The table contains 7 films that contain silicon together with their ionisation energy, electron affinity and band gap, which were calculated with r2SCAN in VASP. For the geometry, structures that had previously been relaxed with PBE were used.

```
crystal       crystal structure                               film  ionisation energy (eV)  electron affinity (eV)  band gap (eV)
Si2Ge(010)                 Imm2                   17.7 Å, H-capped                     4.7                    3.67          1.001
Si3Br(111)                    –  10 Å, H-capped, Br at the surface                     5.6                    4.48          1.136
SiGeO4(010)                Cmmm                             12.4 Å                     8.2                    5.57          2.605
SiO2(0001)               P3_121                              5.5 Å                     8.7                    4.75          3.931
Si4GeC3(010)                 Cm                              6.4 Å                     5.1                    4.25          0.811
Si3Sn(11-20)               P3m1                    8.1 Å, H-capped                     4.9                    3.15          1.767
SiC(110)            zinc blende                    6.2 Å, H-capped                     5.4                    2.50          2.860
```

Crystals with a larger band gap tended to have a higher ionisation energy as well. Si2Ge(010) and Si4GeC3(010) went against this. With 1.001 eV, Si2Ge(010) had a larger band gap than Si4GeC3(010), which had 0.811 eV. Even so, the ionisation energy of Si2Ge(010), 4.7 eV, was lower than that of Si4GeC3(010), 5.1 eV. SiO2(0001) came out with the largest band gap, 3.931 eV, and Si4GeC3(010) with the smallest band gap, 0.811 eV.